This entry records the band gaps of 11 crystals that contain selenium. The values came from r2SCAN+D3(BJ) calculations run in GPAW. The mean atomic mass was added from the formula and did not come from the calculations.

<table>
<tr><th>crystal</th><th>band gap (eV)</th><th>mean atomic mass (u)</th></tr>
<tr><td>ZrTaW2Se8 (Pmm2)</td><td>0.000</td><td>106.0</td></tr>
<tr><td>TaMoSe2S2 (P2/m)</td><td>0.000</td><td>83.2</td></tr>
<tr><td>ZrTiSn3Se10 (Cm)</td><td>0.000</td><td>85.7</td></tr>
<tr><td>Te2Se (C2)</td><td>0.517</td><td>111.4</td></tr>
<tr><td>Ga8Te3Se5 (P3m1)</td><td>0.879</td><td>83.5</td></tr>
<tr><td>Mo3TeSe5 (Cm)</td><td>0.953</td><td>90.0</td></tr>
<tr><td>In2SeS (P3m1)</td><td>1.010</td><td>85.2</td></tr>
<tr><td>Cd2SeS (P-4m2)</td><td>1.239</td><td>84.0</td></tr>
<tr><td>AgSbP2Se6 (C2)</td><td>1.252</td><td>76.5</td></tr>
<tr><td>Ga6TeSe5 (Cm)</td><td>1.303</td><td>78.4</td></tr>
<tr><td>GeSe2 (C2/c)</td><td>1.322</td><td>76.9</td></tr>
</table>

Crystals with a larger band gap mostly had a lower mean atomic mass. One case ran the other way: Mo3TeSe5, with the larger band gap (0.953 eV against 0.000 eV for TaMoSe2S2), had a mean atomic mass of 90.0 u, higher than the 83.2 u of TaMoSe2S2.